**Computed maximum shift of a host atom, defect formation energy and outward shift of the neighbours of point defects in crystals that contain titanium**

Below are maximum shift of a host atom, defect formation energy and outward shift of the neighbours for 15 point defects in crystals that contain titanium. Every value comes from PET-OMat-S calculations done in UPET.

| crystal | crystal structure | defect | max. shift of a host atom (Å) | defect formation energy (eV) | mean outward shift of neighbours (Å) |
|---|---|---|---|---|---|
| ZrTiH2 | Pmmm | Zr vacancy, cell of 31 atoms | 0.28 | 2.2 | -0.148 |
| TiZn3AgP4 | P-43m | Ti-on-P antisite, cell of 36 atoms | 2.29 | -2.5 | 0.400 |
| TiNbMoSi6 | P2 | Mo-on-Ti antisite, cell of 36 atoms | 0.03 | 0.4 | 0.000 |
| ZrTi2N3 | I4/mmm | N vacancy (next to 2 Ti and 4 Zr), cell of 29 atoms | 0.07 | 3.1 | 0.040 |
| TiSeS | – | Se-on-S antisite, sheet, cell of 36 atoms | 0.03 | 0.3 | 0.026 |
| ZrTiO4 | Pnc2 | Zr-on-Ti antisite, cell of 24 atoms | 0.14 | -1.1 | 0.124 |
| Ti3NbCo8 | P-4m2 | Ti vacancy (next to 12 Co and 4 Ti), cell of 23 atoms | 0.29 | 3.0 | -0.046 |
| TiGa3 | I4/mmm | Ti-on-Ga antisite (site 2 of 2), cell of 36 atoms | 0.08 | -0.6 | -0.003 |
| MgTiB2O6 | R-3 | B vacancy, cell of 39 atoms | 0.32 | 9.9 | 0.319 |
| TiAl2 | Cmmm | Al vacancy (site 1 of 3), cell of 35 atoms | 0.07 | 1.0 | -0.023 |
| TiMo | CsCl type | Ti-on-Mo antisite, cell of 32 atoms | 0.07 | 0.0 | 0.068 |
| Ti4Co7Ge6 | Im-3m | Co-on-Ti antisite, cell of 34 atoms | 0.10 | 2.3 | -0.044 |
| Ti2TaVSi4 | Pmm2 | Si-on-Ti antisite (next to 8 Si and 4 V), cell of 32 atoms | 0.34 | 2.1 | -0.019 |
| TiTaCN | R3m | Ti vacancy, cell of 27 atoms | 0.14 | 3.9 | 0.061 |
| TiTaSi4 | P2_1/m | Ti vacancy, cell of 23 atoms | 0.15 | 2.4 | -0.086 |

No clear relation between defect formation energy and maximum shift of a host atom shows up in this table. These are neutral defects, with energies given for exchange of atoms with the pure elements.